Worked example: maximum shift of a host atom and density of states near the Fermi level of point defects in crystals that contain aluminium

For this exercise we take 7 point defects in crystals that contain aluminium and tabulate their maximum shift of a host atom and density of states near the Fermi level. Every value was calculated with LDA, using VASP.

\begin{tabular}{lrrrr}
\hline
crystal & crystal structure & defect & max. shift of a host atom (Å) & DOS within 0.4 eV of the Fermi level (states/eV per atom) \\
\hline
AlInSbAs & P3m1 & As vacancy, cell of 35 atoms & 2.325 & 0.19 \\
AlInSbP & R3m & Sb vacancy, cell of 27 atoms & 0.660 & 0.17 \\
Al3NiPd & P3m1 & Al interstitial, cell of 31 atoms & 0.437 & 0.23 \\
Al5Ni2Cu2Pt & P3m1 & Al vacancy (next to 6 Al, 1 Cu and 4 Ni), cell of 29 atoms & 0.347 & 0.39 \\
HfAl2W3C2 & P3m1 & Hf-on-W antisite (site 3 of 3), cell of 32 atoms & 0.080 & 0.43 \\
Ti3NbAl2C2 & P3m1 & Al vacancy (next to 6 Al, 3 Nb and 3 Ti), cell of 31 atoms & 0.055 & 0.49 \\
TiTaAl6 & Cmmm & Al vacancy (site 3 of 3), cell of 31 atoms & 0.051 & 0.43 \\
\hline
\end{tabular}

- The highest density of states near the Fermi level in the table belongs to the Al vacancy in Ti3NbAl2C2, at 0.49 states/eV per atom, and the lowest to the Sb vacancy in AlInSbP, at 0.17 states/eV per atom.
- Crystals with a larger maximum shift of a host atom tend, on the whole, to have a lower density of states near the Fermi level.
- This does not hold for every pair. Although the maximum shift of a host atom of the As vacancy in AlInSbAs (2.325 Å) is larger than that of the Sb vacancy in AlInSbP (0.660 Å), the density of states near the Fermi level of the As vacancy in AlInSbAs is higher: 0.19 states/eV per atom against 0.17 states/eV per atom.